The table lists the band gap and effective electron mass of 15 sheets that contain oxygen, calculated with r2SCAN+D3(BJ) in VASP.

| crystal | form | band gap (eV) | electron mass (mₑ) |
|---|---|---|---|
| ZnSn5O6 | 2 layers | 1.37 | 0.63 |
| ZnSn3O4 | 3 layers | 1.46 | 1.01 |
| PtO2 | 2 layers | 1.81 | 1.08 |
| Sb2S2O | 2 layers | 1.87 | 0.93 |
| Ge2CO2 | single layer | 2.24 | 0.34 |
| CdH2O2 | 4 layers | 2.40 | 0.32 |
| PbO | 3 layers | 2.65 | 0.34 |
| MgSn5O6 | single layer | 3.07 | 1.46 |
| MgCdH4O4 | single layer | 3.21 | 0.55 |
| BiClO | single layer | 3.21 | 0.29 |
| SnO2 | single layer | 3.41 | 0.35 |
| CdMoTeO6 | 2 layers | 3.46 | 1.10 |
| ZrMo2O8 | 2 layers | 3.64 | 0.64 |
| MgH2O2 | 2 layers | 4.09 | 0.82 |
| ScHO2 | single layer | 4.73 | 0.83 |

The values show no systematic dependence of the band gap on the effective electron mass. The largest and smallest values of the effective electron mass are those of MgSn5O6 (1.46 mₑ) and BiClO (0.29 mₑ). Although their effective electron mass is almost equal, 0.63 mₑ for ZnSn5O6 and 0.64 mₑ for ZrMo2O8, the two differ clearly in band gap: 1.37 eV against 3.64 eV.